Calculations with r2SCAN, performed in VASP, provide the maximum zone-centre phonon frequency without LO shift and band gap of 8 crystals that contain sulfur, which are shown in the table.

| crystal | structure | max. phonon at Γ, no LO shift (cm⁻¹) | band gap (eV) |
|---|---|---|---|
| SrS | rock salt | 185.18 | 2.90 |
| La4TeSO4 | Cmmm | 537.88 | 2.80 |
| ErS | rock salt | 263.56 | 0.00 |
| ThKCuS3 | Cmcm | 334.44 | 2.27 |
| GePbTeS | R3m | 201.26 | 0.89 |
| Mg3Se2S | I-4m2 | 359.24 | 3.47 |
| Cu2HgSiTe3S | Cm | 452.35 | 0.25 |
| Mg2SeS | P4/mmm | 260.50 | 2.82 |

Of all the entries, ErS shows the smallest band gap and Mg3Se2S the largest, with values of 0.00 eV and 3.47 eV respectively. The maximum zone-centre phonon frequency without LO shift does not follow the band gap in any evident way here.